## Calculated maximum atomic spin moments of crystals of two elements

Calculated values of maximum atomic spin moments follow for 11 crystals of two elements. Method: LDA. Program: CP2K. The structures had been relaxed beforehand with PBE. The mean atomic mass comes from the formula, not from the calculations.

\begin{tabular}{lrrr}
\hline
crystal & structure & max. spin moment of an atom (μB) & mean atomic mass (u) \\
\hline
Ni5Cu3 & I4/mmm & 0.425 & 60.5 \\
NiO & R-3m & 1.257 & 37.3 \\
MnS2 & Pa-3 & 1.281 & 39.7 \\
FeGe & P2\_13 & 1.292 & 64.2 \\
Fe3C & Pnma & 2.087 & 44.9 \\
FeCo & R-3m & 2.594 & 57.4 \\
FeCo & Imma & 2.771 & 57.4 \\
CrSb & NiAs type & 3.199 & 86.9 \\
FeO & rock salt & 3.698 & 35.9 \\
MnBi & NiAs type & 3.932 & 132.0 \\
MnO & rock salt & 4.638 & 35.5 \\
\hline
\end{tabular}

The maximum atomic spin moment ranges from 0.425 μB for Ni5Cu3 to 4.638 μB for MnO. In this set, the maximum atomic spin moment does not follow the mean atomic mass in any clear way.